## Data set of substitution energy and maximum gap near the Fermi level for point defects in crystals that contain magnesium

The substitution energy and maximum gap near the Fermi level given here for 12 point defects in crystals that contain magnesium were obtained by calculation, using PBEsol as implemented in the unnamed plane-wave code.

```
crystal,crystal structure,defect,substitution energy (eV),max. gap near the Fermi level (eV)
MgAl2O4,spinel,"Zn-doped, cell of 56 atoms",6.091,4.5
Mg2SiO4,spinel,"In-doped, cell of 56 atoms",5.738,3.6
MgGa2SiN4,I-42m,"Cd-doped, cell of 40 atoms",3.698,2.4
MgAlInO4,R3m,"Si-doped, cell of 28 atoms",2.360,2.4
Mg2ZnO3,P-3m1,"Cd-doped, cell of 36 atoms",1.067,2.0
Mg2ZnCd2S5,Imm2,"Cl-doped, cell of 30 atoms",1.036,1.7
Mg3ZnO4,Pm-3m,"In-doped, cell of 32 atoms",4.945,1.7
KMgP,Cmme,"Ca-doped, −4.5% biaxial strain in the (110) plane, cell of 24 atoms",0.564,1.6
Mg3Zn3SeS5,P3m1,"Au-doped, cell of 36 atoms",2.321,1.2
Mg2Cd3Se5,I-4m2,"As-doped, cell of 50 atoms",2.230,1.0
Mg2GaCuSe4,I-42m,"S-doped, cell of 40 atoms",-0.350,1.0
Mg2Zn4Te3S3,Cm,"In-doped, cell of 36 atoms",1.433,0.7
```

The maximum gap near the Fermi level and the substitution energy tend to go together in this table: a larger maximum gap near the Fermi level usually comes with a higher substitution energy. Compare Cd-doped Mg2ZnO3 with Au-doped Mg3Zn3SeS5. Although Cd-doped Mg2ZnO3 has the larger maximum gap near the Fermi level (2.0 eV, against 1.2 eV for Au-doped Mg3Zn3SeS5), its substitution energy of 1.067 eV is lower than the 2.321 eV of Au-doped Mg3Zn3SeS5.

The defects are neutral, and their energies are for atoms exchanged with the pure elements.